### Crystals of space group P4/mmm: Young's modulus and elastic constant C44

The table covers 12 crystals of space group P4/mmm. Its columns give the Young's modulus and elastic constant C44, computed with PET-OMAD-S in UPET 0.3.1. A calculation cannot show that a crystal can be made. Some of those listed exist only on paper.

```
crystal,Young's modulus (GPa),C44 (GPa)
Mg3ZnO4,278.22,134.7
AgIr3,332.84,112.5
MoTeO6,266.86,58.6
InAg6Au,95.38,45.3
AlCu,120.72,45.2
TiSF2,131.64,34.2
Al7Sn,54.90,27.0
Mg2CdAsCl3,75.26,26.3
Li2InPb,42.18,23.1
Li2PbAsN,70.72,18.0
CsCuICl,17.54,3.3
Cs2YAgI6,17.15,3.3
```

The Young's modulus ranges from 17.15 GPa for Cs2YAgI6 to 332.84 GPa for AgIr3. Crystals with a higher Young's modulus tend to have a higher elastic constant C44 as well. The rule is not strict. Compare TiSF2 and InAg6Au. TiSF2 has the higher Young's modulus, 131.64 GPa against 95.38 GPa. But its elastic constant C44, 34.2 GPa, is lower than the 45.3 GPa of InAg6Au.